Crystals that contain titanium: net spin moment per atom and density of states near the Fermi level

The following table gives calculated values of net spin moment per atom and density of states near the Fermi level for 10 crystals that contain titanium. All values were obtained with WC in FLEUR MaX-R8.1. These calculations start from structures that had already been relaxed with PBEsol.

| crystal | structure | net moment per atom (μB) | DOS within 0.2 eV of the Fermi level (states/eV per atom) |
|---|---|---|---|
| TiFeO3 | R-3 | 0.80 | 0.395 |
| TiCo3 | Cu3Au type | 0.57 | 1.401 |
| TiCrCN | R3m | 0.39 | 0.741 |
| TiTa2 | cubic Laves | 0.26 | 2.001 |
| KTiSe2 | R3m | 0.22 | 0.483 |
| TiTaO4 | R-3m | 0.16 | 0.692 |
| TiAu2 | I4/mmm | 0.10 | 0.586 |
| Ba2TiRuO6 | P4/mmm | 0.00 | 0.400 |
| TiCo4W | F-43m | 0.00 | 1.708 |
| TiNbCo4 | F-43m | 0.00 | 1.504 |

The net spin moment per atom and the density of states near the Fermi level show no discernible correlation here.